**Zinc-doped crystals: calculated distance to the site's neighbours, substitution energy and change in volume per atom**

Calculations were carried out with UPET at the PET-OMAD-S level for 7 zinc-doped crystals. The distance to the site's neighbours, substitution energy and change in volume per atom obtained are listed below.

<table>
<tr><th>crystal</th><th>crystal structure</th><th>defect</th><th>mean distance to neighbours (Å)</th><th>substitution energy (eV)</th><th>change in volume (%)</th></tr>
<tr><td>LaCuO3</td><td>R-3c</td><td>Zn-doped, cell of 40 atoms</td><td>2.07</td><td>−1.17</td><td>0.9</td></tr>
<tr><td>MgHgS2</td><td>Cm</td><td>Zn-doped, cell of 32 atoms</td><td>2.34</td><td>1.23</td><td>−1.0</td></tr>
<tr><td>Al3GaInAs5</td><td>R3m</td><td>Zn-doped, cell of 40 atoms</td><td>2.45</td><td>0.81</td><td>−0.1</td></tr>
<tr><td>AlNi</td><td>R-3m</td><td>Zn-doped, cell of 32 atoms</td><td>2.59</td><td>0.47</td><td>−0.3</td></tr>
<tr><td>CdS</td><td>rock salt</td><td>Zn-doped, cell of 32 atoms</td><td>2.59</td><td>0.14</td><td>−1.2</td></tr>
<tr><td>Mg5Pb</td><td>P-62m</td><td>Zn-doped, cell of 36 atoms</td><td>3.15</td><td>0.15</td><td>−1.0</td></tr>
<tr><td>LaHg</td><td>P4/mmm</td><td>Zn-doped, +3% biaxial strain in the (001) plane, cell of 32 atoms</td><td>3.51</td><td>0.61</td><td>−0.8</td></tr>
</table>

The change in volume per atom and the substitution energy appear to be unrelated within this set. Among the crystals listed, the substitution energy is highest for Zn-doped MgHgS2, at 1.23 eV, and lowest for Zn-doped LaCuO3, at −1.17 eV.